### Calculated Fermi velocity and density of crystals of two elements

For 15 crystals of two elements, the table gives Fermi velocity and density. The values come from MS0 calculations that I run in VASP 6.6.1.

\begin{tabular}{lrrr}
\hline
crystal & structure & mean Fermi velocity (×10⁵ m/s) & density (g/cm³) \\
\hline
BaSi2 & P6/mmm & 6.09 & 4.335 \\
Y2C & R-3m & 1.99 & 4.530 \\
ZrS & NiAs type & 4.16 & 5.789 \\
ZrO & rock salt & 7.76 & 7.414 \\
HfBe2 & P6/mmm & 5.00 & 8.449 \\
TiRu & CsCl type & 6.86 & 8.552 \\
VMo3 & Fm-3m & 6.71 & 9.397 \\
VRu & CsCl type & 3.29 & 9.460 \\
Lu2C & R-3m & 2.03 & 9.814 \\
RuMo & CsCl type & 4.69 & 11.031 \\
NbRh3 & Cu3Au type & 5.87 & 11.648 \\
TiAu & CsCl type & 4.06 & 11.929 \\
TaMo3 & Fm-3m & 7.09 & 12.191 \\
TaCo3 & Cu3Au type & 3.23 & 12.904 \\
GaIr & R-3m & 6.82 & 15.562 \\
\hline
\end{tabular}

Between the density and the Fermi velocity, this table shows no clear relation. VMo3 has a Fermi velocity of 6.71 ×10⁵ m/s and VRu one of 3.29 ×10⁵ m/s, although their density is almost the same (9.397 g/cm³ and 9.460 g/cm³).